## Crystals of space group Cmcm: formation energy, maximum atomic spin moment and volume per atom

Calculations with PBE in VASP gave the formation energy, maximum atomic spin moment and volume per atom shown here. The set covers 10 crystals of space group Cmcm. Mean atomic mass is a property of the formula, not an output of the calculations.

```
crystal,formation energy (eV/atom),max. spin moment of an atom (μB),volume per atom (Å³),mean atomic mass (u)
MgTiCl3,-1.001,2.1,21.9,35.70
Mn3FeC3,0.390,2.4,8.4,36.67
CrFe2BAs,-0.012,2.0,11.5,49.88
Ta3Mn4C7,0.195,2.0,9.8,60.48
CaGa3Ni2,-0.481,0.0,16.6,61.11
Ga3FeCu5Sn,0.042,2.8,15.0,70.15
Nb2FeGe4,-0.227,2.5,16.2,76.03
Cs2CoP2,-0.357,1.0,31.0,77.34
Ba4Mg3Fe2As6,-0.682,2.7,26.4,78.90
FePt2Ge2,-0.274,2.6,16.2,118.25
```

Top of the range in volume per atom: Cs2CoP2, 31.0 Å³. Bottom: Mn3FeC3, 8.4 Å³. In most cases, where the volume per atom is larger, the formation energy is lower. The trend fails for Cs2CoP2 against MgTiCl3. Volume per atom: 31.0 Å³ and 21.9 Å³. Formation energy: -0.357 eV/atom and -1.001 eV/atom. The formation energy of Cs2CoP2 is higher despite the larger volume per atom.